For 6 crystals that contain chlorine, the table lists minimum direct gaps. These are calculated values, obtained with WC in PySCF. Bear in mind that the structures were relaxed with a different method, r2SCAN, before these runs. Just to be clear, the mean atomic masses are not computed results but are simply derived from the formulae.

| crystal | structure | minimum direct gap (eV) | mean atomic mass (u) |
|---|---|---|---|
| CsSrCl3 | cubic perovskite | 5.146 | 65 |
| PbCl2 | Pnma | 3.775 | 93 |
| CsGaCl3 | Fm-3m | 2.324 | 62 |
| CsCdCl3 | cubic perovskite | 2.067 | 70 |
| CsZnCl3 | cubic perovskite | 1.437 | 61 |
| CsSnBrCl2 | P4/mmm | 0.415 | 80 |

Of all the crystals here, CsSrCl3 has the largest minimum direct gap (5.146 eV) and CsSnBrCl2 the smallest (0.415 eV). I can't see any clear relation between mean atomic mass and minimum direct gap in this table.